### Calculated Young's modulus, elastic constant C12 and elastic constant C44 of crystals of space group R-3m

For each of 9 crystals of space group R-3m the table gives Young's modulus, elastic constant C12 and elastic constant C44 from r2SCAN calculations run in the unnamed code.

```
crystal   Young's modulus (GPa)  C12 (GPa)  C44 (GPa)
HfZn3Al3                 137.63         48      41.16
Y3AlN4                   241.40        138     111.44
SiGe4                    140.50         38      53.01
NaCoO2                   257.45         91      85.07
LaAgO2                    64.49         64       7.71
Cu4GeTe5                  82.16         50      39.27
ZrW3C4                   473.62        200     238.47
In2AsP                    93.49         52      45.68
SrNiCl6                   23.38          9      20.29
```

Sorting by elastic constant C12 roughly sorts by Young's modulus as well, with higher Young's moduli mostly among crystals of higher elastic constant C12. The tendency fails for LaAgO2 compared with SiGe4. Its elastic constant C12 is higher (64 GPa against 38 GPa), but its Young's modulus is lower (64.49 GPa against 140.50 GPa). No crystal in the table exceeds ZrW3C4 in elastic constant C12 (200 GPa), and none falls below SrNiCl6 (9 GPa).